# Fermi velocity and mean nearest-neighbour distance of crystals that contain chromium

Each row gives one of 14 crystals that contain chromium, with the Fermi velocity and mean nearest-neighbour distance calculated with PBEsol in the unnamed code.

```json
[
  {"crystal": "NbCrMo (P3m1)", "mean Fermi velocity (×10⁵ m/s)": 6.38, "mean nearest-neighbour distance (Å)": 2.654},
  {"crystal": "Cr2Tl (I4/mmm)", "mean Fermi velocity (×10⁵ m/s)": 2.97, "mean nearest-neighbour distance (Å)": 2.537},
  {"crystal": "CrAl (P4/nmm)", "mean Fermi velocity (×10⁵ m/s)": 3.41, "mean nearest-neighbour distance (Å)": 2.483},
  {"crystal": "V2CrFe (Heusler)", "mean Fermi velocity (×10⁵ m/s)": 2.81, "mean nearest-neighbour distance (Å)": 2.466},
  {"crystal": "CrNi3 (I4/mmm)", "mean Fermi velocity (×10⁵ m/s)": 2.48, "mean nearest-neighbour distance (Å)": 2.444},
  {"crystal": "CrNi3 (P-6m2)", "mean Fermi velocity (×10⁵ m/s)": 2.24, "mean nearest-neighbour distance (Å)": 2.441},
  {"crystal": "CrFeCoGe (F-43m)", "mean Fermi velocity (×10⁵ m/s)": 1.41, "mean nearest-neighbour distance (Å)": 2.441},
  {"crystal": "CrP (NiAs type)", "mean Fermi velocity (×10⁵ m/s)": 3.54, "mean nearest-neighbour distance (Å)": 2.299},
  {"crystal": "TaCrN2 (R-3m)", "mean Fermi velocity (×10⁵ m/s)": 5.48, "mean nearest-neighbour distance (Å)": 2.092},
  {"crystal": "TaCrN2 (I4mm)", "mean Fermi velocity (×10⁵ m/s)": 3.21, "mean nearest-neighbour distance (Å)": 2.060},
  {"crystal": "TiCrCN (R3m)", "mean Fermi velocity (×10⁵ m/s)": 2.32, "mean nearest-neighbour distance (Å)": 2.046},
  {"crystal": "CrWN2 (Cm)", "mean Fermi velocity (×10⁵ m/s)": 3.77, "mean nearest-neighbour distance (Å)": 2.007},
  {"crystal": "CrMoN2 (Cm)", "mean Fermi velocity (×10⁵ m/s)": 3.96, "mean nearest-neighbour distance (Å)": 1.998},
  {"crystal": "VCrN2 (I4mm)", "mean Fermi velocity (×10⁵ m/s)": 3.81, "mean nearest-neighbour distance (Å)": 1.919}
]
```

The highest Fermi velocity is found for NbCrMo and the lowest for CrFeCoGe, with 6.38 ×10⁵ m/s and 1.41 ×10⁵ m/s. No clear link between the Fermi velocity and the mean nearest-neighbour distance appears in these data.